**Overview of change in volume per atom and distance to the site's neighbours in antimony-doped crystals**

Below are the change in volume per atom and distance to the site's neighbours of 10 antimony-doped crystals. Every value was computed with r2SCAN using GPAW.

```
crystal  crystal structure                      defect  change in volume (%)  mean distance to neighbours (Å)
SnSeS                   C2  Sb-doped, cell of 24 atoms                   0.4                             2.73
SiGe6Sn               P3m1  Sb-doped, cell of 32 atoms                   0.4                             2.63
SiSn           zinc blende  Sb-doped, cell of 32 atoms                   0.6                             2.64
Si7Ge                   R3  Sb-doped, cell of 32 atoms                   1.2                             2.60
Si2GeC               I-42d  Sb-doped, cell of 32 atoms                   1.2                             2.52
Al4As3P               Pmm2  Sb-doped, cell of 32 atoms                   1.6                             2.61
SiGe                 P-3m1  Sb-doped, cell of 32 atoms                   1.9                             2.59
Si5Ge7                P3m1  Sb-doped, cell of 36 atoms                   1.9                             2.62
Cr3Si                Pm-3n  Sb-doped, cell of 32 atoms                   2.4                             2.61
CdP2                Pna2_1  Sb-doped, cell of 24 atoms                   3.0                             2.48
```

There is a general tendency here: where the distance to the site's neighbours is larger, the change in volume per atom is usually smaller. One exception is Sb-doped Cr3Si against Sb-doped Si2GeC: Sb-doped Cr3Si has the larger distance to the site's neighbours (2.61 Å against 2.52 Å), yet its change in volume per atom is larger, at 2.4 % compared with 1.2 %. Taking only the 3 crystals that contain tin, the mean distance to the site's neighbours is 2.67 Å. For the others it is 2.58 Å. In this set, Sb-doped CdP2 has the smallest distance to the site's neighbours, at 2.48 Å, and Sb-doped SnSeS the largest distance to the site's neighbours, at 2.73 Å.